Below are 13 antimony-doped crystals with their substitution energy, distance to the site's neighbours and maximum gap near the Fermi level, as calculated using the unnamed code with PBEsol.

```
crystal    crystal structure                                                                 defect  substitution energy (eV)  mean distance to neighbours (Å)  max. gap near the Fermi level (eV)
Pb7Te2S5                C2/m                                             Sb-doped, cell of 28 atoms                     1.132                            2.874                                 0.3
WTeSe                      –                                      Sb-doped, sheet, cell of 36 atoms                     3.489                            2.823                                 0.3
Si3Ge                     Cm                                             Sb-doped, cell of 24 atoms                     0.920                            2.581                                 0.3
Zn3HgS4                   Pm      Sb-doped, +2% biaxial strain in the (010) plane, cell of 32 atoms                     2.808                            2.572                                 0.7
BeCd3S4                P-43m                                             Sb-doped, cell of 32 atoms                     2.972                            2.405                                 0.8
BP                  wurtzite                                             Sb-doped, cell of 72 atoms                     2.549                            2.156                                 0.8
HfSiC2                Cmc2_1  Sb-doped, +1.5% biaxial strain in the (10-10) plane, cell of 32 atoms                     2.290                            2.161                                 0.8
TiSiC2                   R3m     Sb-doped, −1% biaxial strain in the (0001) plane, cell of 64 atoms                     2.610                            2.094                                 1.2
Mg2InAgS4              I-42m                                             Sb-doped, cell of 40 atoms                     4.422                            2.690                                 1.4
In2Si2O7               Fd-3m                                             Sb-doped, cell of 44 atoms                     5.569                            1.976                                 1.6
Si3GeO8                   C2                                             Sb-doped, cell of 48 atoms                     6.523                            1.966                                 2.2
MgCN2               P6_3/mmc                                             Sb-doped, cell of 72 atoms                     6.032                            2.457                                 2.3
Ta2O5                   C2/c                                             Sb-doped, cell of 28 atoms                     5.378                            1.995                                 2.9
```

By and large, substitution energy increases along with maximum gap near the Fermi level across these crystals. Against the tendency, Sb-doped BP shows a larger maximum gap near the Fermi level than Sb-doped WTeSe (0.8 eV vs. 0.3 eV), while its substitution energy is lower (2.549 eV vs. 3.489 eV). At the top of the substitution energy range sits Sb-doped Si3GeO8 with 6.523 eV. At the bottom is Sb-doped Si3Ge with 0.920 eV. Splitting the table, the 3 crystals that contain oxygen average 5.823 eV in substitution energy, while the remaining ones average 2.922 eV.

All defects are taken as neutral. Their energies refer to atoms exchanged with the pure elements.